Shear modulus, band gap, bulk modulus and volume per atom for a set of crystals of space group P-4m2

The table below lists the shear modulus, band gap, bulk modulus and volume per atom of 13 crystals of space group P-4m2, calculated with PBEsol in SIESTA.

```
crystal      shear modulus (GPa)  band gap (eV)  bulk modulus (GPa)  volume per atom (Å³)
In2SbAs                       22            0.0               47.88                  31.9
AgInTe2                       13            0.0               48.20                  33.7
CdSnAs2                       20            0.0               52.88                  28.5
HgCdSe2                       14            0.0               59.30                  28.2
Al3CuAs2Te2                   30            0.8               64.32                  25.3
Al3CuAs2Se2                   32            1.0               70.76                  22.6
AlInP2                        38            1.5               74.85                  23.1
In2AsN                        27            0.0               80.75                  21.6
Ge3C                          64            0.0               97.74                  17.2
Al2PN                         58            0.0              118.83                  14.9
YGaN2                         31            0.4              131.80                  14.6
ScInN2                        43            1.3              138.03                  15.0
Ti2NiPtGe2                    74            0.3              164.60                  16.0
```

As a rule, the bulk modulus tends to be higher where the shear modulus is higher. An example that does not fit is In2SbAs, whose shear modulus (22 GPa) is higher than that of HgCdSe2 (14 GPa), although its bulk modulus (47.88 GPa) is lower than that of HgCdSe2 (59.30 GPa). The highest shear modulus belongs to Ti2NiPtGe2, at 74 GPa. The lowest belongs to AgInTe2, at 13 GPa.